## Table of formation energy and band gap for crystals of four elements

Calculations with PBEsol in GPAW give the formation energy and band gap of the 8 crystals of four elements listed below. Mean atomic masses are given by the formula of each crystal and are not results of the calculations.

| crystal | structure | formation energy (eV/atom) | band gap (eV) | mean atomic mass (u) |
|---|---|---|---|---|
| HfTa2Nb3C6 | Cm | −0.727 | 0.000 | 74.3 |
| AgSbSeO | P3m1 | −0.165 | 0.000 | 81.2 |
| NiPd2IrGe2 | P-6m2 | −0.310 | 0.000 | 101.5 |
| Ta3NbAs4P4 | Cm | −0.642 | 0.000 | 88.3 |
| Al2Ga2Sb3As | P3m1 | −0.160 | 0.176 | 79.2 |
| Mg2Zn2TeS3 | Amm2 | −0.933 | 0.951 | 50.4 |
| CsKMnH6 | F-43m | −0.106 | 2.354 | 25.9 |
| KNaSeO4 | P-3m1 | −1.388 | 3.666 | 29.3 |

As a rule, though not without exceptions, a higher mean atomic mass goes with a smaller band gap in this table. Compare Al2Ga2Sb3As with HfTa2Nb3C6: a higher mean atomic mass for Al2Ga2Sb3As (79.2 u against 74.3 u) comes with a larger band gap (0.176 eV against 0.000 eV).